All values in the table are calculated. They cover the band gap and ionisation energy of 12 films with (001) faces and come from SCAN runs in VASP. The geometries used here come from an earlier relaxation with PBEsol.

\begin{tabular}{lrrrr}
\hline
crystal & crystal structure & film & band gap (eV) & ionisation energy (eV) \\
\hline
ZrGeO4(001) & I4\_1/a & 10.5 Å & 4.4 & 7.911 \\
LuVO4(001) & I4\_1/a & 11.0 Å & 2.9 & 7.760 \\
LaNbO4(001) & I4\_1/a & 11.5 Å & 4.3 & 7.182 \\
KF(001) & rock salt & 5.3 Å & 5.9 & 6.337 \\
ZrO2(001) & I4\_1/amd & 8.0 Å & 3.8 & 6.201 \\
Zr3Se2O4(001) & – & 8 Å, Se at the surface & 1.1 & 6.158 \\
Zn2Te3O8(001) & C2/c & 11.5 Å & 3.6 & 6.118 \\
MnWO4(001) & P2/c & 10.0 Å & 1.5 & 5.749 \\
Cd2P3I(001) & C2/c & 3.7 Å & 1.6 & 5.051 \\
PbTe(001) & rock salt & 16.1 Å & 0.9 & 4.617 \\
PbSe(001) & rock salt & 18.3 Å & 0.9 & 4.563 \\
TaAlTeO3(001) & – & 10 Å, Te at the surface & 0.2 & 4.563 \\
\hline
\end{tabular}

Averaged over the 8 crystals that contain oxygen, the ionisation energy is 6.455 eV. For the others it is 5.142 eV. The ionisation energy generally follows the band gap: where one is larger, the other is usually higher. One exception is KF(001), whose band gap of 5.9 eV is larger than the 2.9 eV of LuVO4(001), whilst its ionisation energy, 6.337 eV, is lower than 7.760 eV.